This entry collects calculated values of the Young's modulus, transverse speed of sound and Poisson's ratio for 9 crystals of three elements. All calculations were carried out in the unnamed code at the HSE06 level.

```
crystal    structure  Young's modulus (GPa)  transverse speed of sound (km/s)  Poisson's ratio
Zr3WSi2         Fmm2                    287                             3.835           0.2113
VNi4Mo          Pmmm                    256                             3.232           0.3276
Sc3AlN4        P-43m                    151                             4.067           0.3452
AsNO      I2_12_12_1                     78                             2.880           0.2147
CdPb3Se4       Pm-3m                     72                             1.905           0.2717
CaHgO2          R-3m                     56                             1.774           0.3714
CoPtBr6          R-3                     46                             1.746           0.2623
Al2HgTe4       P-42m                     45                             1.789           0.2715
BeCu3Te4       P-43m                     33                             1.399           0.4035
```

In general, a higher transverse speed of sound goes together with a higher Young's modulus in this set, although the relation is not strict. Sc3AlN4 and Zr3WSi2 illustrate that the relation is not strict: Sc3AlN4 has the higher transverse speed of sound of the two (4.067 km/s against 3.835 km/s), yet the lower Young's modulus (151 GPa against 287 GPa). The highest Young's modulus in the table belongs to Zr3WSi2 (287 GPa), the lowest to BeCu3Te4 (33 GPa).